### Computed values: volume per atom and formation energy of crystals that contain niobium

This table holds calculated volume per atom and formation energy for 13 crystals that contain niobium. The method was r2SCAN, run in the unnamed code. Unlike the other values, the mean atomic mass is simply worked out from the formula. These results say nothing about whether each crystal can actually be made. Some of them exist only on paper.

```
crystal              volume per atom (Å³)  formation energy (eV/atom)  mean atomic mass (u)
Ti3NbCN3 (P4mm)                      9.98                     -1.5545                    36
NbGaCu4O8 (I-4m2)                   11.39                     -1.4380                    39
BaSrZrNbO6 (Pmmm)                   14.01                     -3.3128                    51
Nb5C2N3 (P-6m2)                     11.11                     -0.9352                    53
NbMoN2 (P6_3/mmc)                   10.42                     -0.8886                    54
Hf2Ti2NbC3N2 (Imm2)                 11.05                     -1.3420                    61
Ta2Nb3C5 (C2/m)                     11.20                     -0.7197                    70
TiNbAl2Ru4 (R-3m)                   14.21                     -0.8018                    75
NbAlWC (P6_3mc)                     13.82                     -0.3320                    79
TaNbV2Se8 (P-1)                     21.47                     -0.8021                    84
Hf2Nb4C3 (C2/m)                     14.77                     -0.6559                    85
TaNb4Ru5 (C2/m)                     15.76                     -0.3471                   106
NbPtMo2 (P4/mmm)                    16.01                     -0.1618                   120
```

The largest volume per atom belongs to TaNbV2Se8, with 21.47 Å³. The smallest volume per atom belongs to Ti3NbCN3, with 9.98 Å³. Compare the mean atomic mass with the volume per atom. In most cases the crystal whose mean atomic mass is higher also has the larger volume per atom. NbMoN2 is an exception. Its mean atomic mass is higher than that of NbGaCu4O8 (54 u against 39 u). Yet its volume per atom is smaller: 10.42 Å³ against 11.39 Å³. Hf2Ti2NbC3N2 and BaSrZrNbO6 also break the pattern. Hf2Ti2NbC3N2 has the higher mean atomic mass, at 61 u against 51 u. Yet its volume per atom is smaller: 11.05 Å³ against 14.01 Å³. Take the averages. The 4 crystals that contain nitrogen come to 10.64 Å³ in volume per atom, and the rest to 14.74 Å³.